**The surface energy, work function and mean nearest-neighbour distance of films with (11-20) faces**

Below, 6 films with (11-20) faces are compared by their surface energy, work function and mean nearest-neighbour distance, each calculated with PBEsol as implemented in the unnamed code.

| crystal | crystal structure | film | surface energy (J/m²) | work function (eV) | mean nearest-neighbour distance (Å) |
|---|---|---|---|---|---|
| ZrHf(11-20) | WC type | 6.3 Å | 1.936 | 3.184 | 2.975 |
| V2C(11-20) | CdI2 type | 5.7 Å | 3.826 | 3.705 | 1.951 |
| Ta2N(11-20) | P-31m | 7.9 Å | 3.482 | 3.917 | 2.095 |
| HfNb2(11-20) | P-3m1 | 4.7 Å | 2.035 | 4.269 | 2.679 |
| FeCo2(11-20) | P-6m2 | 7.3 Å | 2.691 | 4.316 | 2.361 |
| AlCu(11-20) | R-3m | 6.9 Å | 1.311 | 4.439 | 2.524 |

Among these crystals, ZrHf(11-20) has the largest mean nearest-neighbour distance at 2.975 Å, while V2C(11-20) has the smallest at 1.951 Å. There is a general trend for the mean nearest-neighbour distance to be smaller where the surface energy is higher. ZrHf(11-20) does not fit this tendency: its surface energy is higher than that of AlCu(11-20) (1.936 J/m² against 1.311 J/m²), yet its mean nearest-neighbour distance is larger (2.975 Å against 2.524 Å).